# Point defects in crystals that contain scandium: maximum atomic spin moment and maximum gap near the Fermi level

Calculations with optB88-vdW in VASP 6.6.1 gave the maximum atomic spin moment and maximum gap near the Fermi level of 6 point defects in crystals that contain scandium. The table shows the results. All structures were first relaxed with PBEsol. The calculations here used those structures.

```
crystal	crystal structure	defect	max. spin moment of an atom (μB)	max. gap near the Fermi level (eV)
ScInCu2O4	P-3m1	Cu-on-In antisite, −1% biaxial strain in the (0001) plane, cell of 32 atoms	0.74	0.76
Sc2GaIn2N5	R3m	N interstitial, cell of 31 atoms	0.20	0.85
ScInSi2O7	C2	N-doped, cell of 33 atoms	0.51	2.10
MgScGaSnN4	Pm	Si-doped, cell of 32 atoms	0.20	0.53
ScAl2GaN4	Pm	C-doped, +3% biaxial strain in the (010) plane, cell of 32 atoms	0.32	2.02
ScAlP2	P3m1	5.56% Si	0.18	0.90
```

The maximum gap near the Fermi level is largest for N-doped ScInSi2O7, at 2.10 eV. It is smallest for Si-doped MgScGaSnN4, at 0.53 eV. Knowing the maximum atomic spin moment of a crystal here says little about its maximum gap near the Fermi level.